The 15 films that contain selenium considered here were each calculated with PBEsol, using the unnamed plane-wave code, and their mean nearest-neighbour distance, surface energy, ionisation energy and minimum direct gap are collected in the table.

```
crystal            crystal structure    film  mean nearest-neighbour distance (Å)  surface energy (J/m²)  ionisation energy (eV)  minimum direct gap (eV)
Be4CdSe2S3(11-20)                R3m   7.2 Å                                 2.11                   0.40                   6.043                     2.74
PdSeS(010)                    Pca2_1   5.7 Å                                 2.27                   0.39                   5.298                     1.00
InCuSe2(110)                   I-42d   6.1 Å                                 2.40                   0.39                   5.149                     0.95
Zn2CdSe3(10-10)               P6_3mc   7.1 Å                                 2.43                   0.31                   5.574                     1.48
Ag2HgGeSe4(100)                I-42m  11.8 Å                                 2.44                   0.39                   5.870                     0.91
In2CuAsSe2(100)                I-4m2   4.2 Å                                 2.48                   0.39                   4.822                     0.54
Cd3SeS2(100)                    Imm2  10.4 Å                                 2.50                   0.40                   5.846                     1.43
Zn4CdTe4Se(100)                 Imm2   8.6 Å                                 2.54                   0.33                   5.321                     1.72
GaCdSbSe(11-20)                  R3m  19.4 Å                                 2.54                   0.42                   4.893                     0.66
Cd4Se3S(010)                      Cm  10.6 Å                                 2.55                   0.32                   5.822                     1.46
ScInSe2(11-20)                   R3m   5.7 Å                                 2.63                   0.60                   4.777                     0.86
Bi2Se3(010)                     Pnma   8.2 Å                                 2.71                   0.35                   5.500                     1.27
TlAgSe(010)                     Pnma   6.9 Å                                 2.72                   0.32                   4.737                     0.76
Ba2HfSe4(100)                 I4/mmm  12.8 Å                                 2.75                   0.42                   4.474                     0.89
Pb5Te4Se(110)                 I4/mmm  12.8 Å                                 3.03                   0.16                   4.585                     0.88
```

With a minimum direct gap of 2.74 eV, Be4CdSe2S3(11-20) stands at the top of the set. In2CuAsSe2(100) stands at the bottom, with 0.54 eV. On the whole, a larger minimum direct gap is accompanied by a higher ionisation energy.

Zn4CdTe4Se(100) and Ag2HgGeSe4(100) go against this tendency. Zn4CdTe4Se(100) has the larger minimum direct gap of the two (1.72 eV against 0.91 eV). Yet its ionisation energy is lower: 5.321 eV against 5.870 eV. A further exception concerns Ba2HfSe4(100) and In2CuAsSe2(100): Ba2HfSe4(100) has the larger minimum direct gap (0.89 eV against 0.54 eV), yet its ionisation energy is lower than that of In2CuAsSe2(100) (4.474 eV against 4.822 eV). The 6 crystals that contain cadmium have a mean minimum direct gap of 1.58 eV, compared with 0.90 eV for the remaining ones.